The ionisation energy and minimum direct gap of films that contain cadmium

The table lists the ionisation energy and minimum direct gap of 13 films that contain cadmium, all calculated with HSE06@PBE in GPAW. The geometries are those obtained by relaxing each crystal with r2SCAN.

| crystal | crystal structure | film | ionisation energy (eV) | minimum direct gap (eV) |
|---|---|---|---|---|
| Cs4CdAsP(11-20) | R3m | 9.3 Å | 2.79 | 0.940 |
| BaCd2P2(11-20) | P-3m1 | 6.7 Å | 4.20 | 1.119 |
| CdGeP2(110) | I-42d | 8.1 Å | 5.80 | 1.714 |
| CdSnP2(110) | I-42d | 8.3 Å | 5.65 | 1.739 |
| CdHgS2(11-20) | R3m | 8.3 Å | 6.41 | 1.975 |
| CdSe(110) | zinc blende | 8.8 Å | 6.27 | 2.107 |
| ZnCdTe2(010) | Cm | 8.8 Å | 5.70 | 2.293 |
| MgCdTe2(11-20) | P3m1 | 9.2 Å | 6.09 | 2.749 |
| CdZnS2(11-20) | R3m | 11.8 Å | 6.70 | 2.809 |
| ZnCdSe2(11-20) | R3m | 4.1 Å | 6.44 | 2.995 |
| MgCdSe2(11-20) | R3m | 4.3 Å | 6.70 | 3.321 |
| ZnBeCdSe3(11-20) | P3m1 | 4.0 Å | 6.64 | 3.438 |
| MgCd2C3N6(010) | C2/m | 10.3 Å | 5.74 | 3.608 |

MgCd2C3N6(010) has the largest minimum direct gap in the table, 3.608 eV, and Cs4CdAsP(11-20) has the smallest, at 0.940 eV. The ionisation energy and the minimum direct gap tend to rise together: a higher ionisation energy usually comes with a larger minimum direct gap. Compare CdHgS2(11-20) with MgCd2C3N6(010): a higher ionisation energy for CdHgS2(11-20) (6.41 eV against 5.74 eV) comes with a smaller minimum direct gap (1.975 eV against 3.608 eV). CdGeP2(110) and ZnCdTe2(010) also break the trend. The ionisation energy of CdGeP2(110) is higher (5.80 eV vs. 5.70 eV), but its minimum direct gap is smaller (1.714 eV vs. 2.293 eV). Averaged over the 4 crystals that contain phosphorus, the minimum direct gap is 1.378 eV. For the remaining crystals it is 2.811 eV.